# Computed formation energy, elastic constant C44 and elastic constant C11 for a set of crystals that contain manganese

In the table, 11 crystals that contain manganese are listed together with their formation energy, elastic constant C44 and elastic constant C11, obtained from MACE-MPA-0 calculations performed in MACE.

| crystal | formation energy (eV/atom) | C44 (GPa) | C11 (GPa) |
|---|---|---|---|
| NbMnN (I-4m2) | -0.4929 | 76.0 | 319 |
| Mn2GaCo4Sn (R-3m) | -0.1813 | 69.8 | 310 |
| Ti2MnAl2FeCu2 (P-4m2) | -0.2754 | 87.2 | 227 |
| Zr2V3Mn (R-3m) | -0.0919 | 37.4 | 195 |
| MnW2Si (Heusler) | 0.0915 | 38.4 | 191 |
| Mn2AlInCo4 (R-3m) | -0.1545 | 73.2 | 300 |
| Mn2Fe5 (R-3m) | 0.0606 | 49.9 | 216 |
| V7Mn (I4/mmm) | -0.0962 | 43.8 | 273 |
| MnCu3Sb2 (P4mm) | 0.0499 | 26.1 | 103 |
| Mn4Te2SeS (R3m) | -0.2750 | 11.9 | 60 |
| MnFeTe2 (P-3m1) | -0.0215 | 38.4 | 84 |

A broad positive relation between elastic constant C11 and elastic constant C44 is observed: a higher elastic constant C11 mostly goes with a higher elastic constant C44. This does not hold for Mn2GaCo4Sn compared with Ti2MnAl2FeCu2. With a higher elastic constant C11, 310 GPa versus 227 GPa, Mn2GaCo4Sn nonetheless has a lower elastic constant C44, 69.8 GPa versus 87.2 GPa. Of the crystals listed, Ti2MnAl2FeCu2 has the highest elastic constant C44, 87.2 GPa, and Mn4Te2SeS has the lowest elastic constant C44, 11.9 GPa.